We calculated the band gap, volume per atom and lattice parameter c of 13 crystals of space group Pc that contain nitrogen with PBE, using VASP 6.6.1. The results are summarized in the table. Mean atomic masses are derived from the formulas and are not outputs of the calculations.

| crystal | band gap (eV) | mean atomic mass (u) | volume per atom (Å³) | c (Å) |
|---|---|---|---|---|
| Ta2Nb4C3N3 | 0.00 | 67.63 | 11.236 | 7.75 |
| ZrWN2O2 | 1.07 | 55.85 | 11.281 | 5.29 |
| Ga3AlN4 | 2.25 | 36.52 | 11.476 | 6.10 |
| Mg2SiSnN4 | 2.14 | 31.43 | 12.498 | 5.59 |
| Ga3InN4 | 0.95 | 47.50 | 12.753 | 6.30 |
| Cd2SiGeN4 | 1.20 | 47.70 | 12.854 | 5.55 |
| HfCd2SiN4 | 1.36 | 60.93 | 14.000 | 5.71 |
| Cd2SiSnN4 | 0.61 | 53.46 | 14.047 | 5.72 |
| Ta2PN2Cl | 0.00 | 76.06 | 14.535 | 5.56 |
| TaNbAsN | 0.00 | 90.70 | 16.570 | 6.26 |
| AlGaAsN | 0.00 | 46.41 | 17.927 | 6.35 |
| Ta2PBrN2 | 0.00 | 83.47 | 20.337 | 5.25 |
| Ta2PIN2 | 0.00 | 91.30 | 20.787 | 5.27 |

Of the crystals listed, 5 contain tantalum. Their mean band gap is 0.00 eV, compared with 1.20 eV for the others. As a rule, the band gap is smaller where the mean atomic mass is higher, though the trend is not strict. One exception is HfCd2SiN4. Its mean atomic mass of 60.93 u is higher than the 46.41 u of AlGaAsN, but its band gap, 1.36 eV, is larger than that of AlGaAsN, 0.00 eV.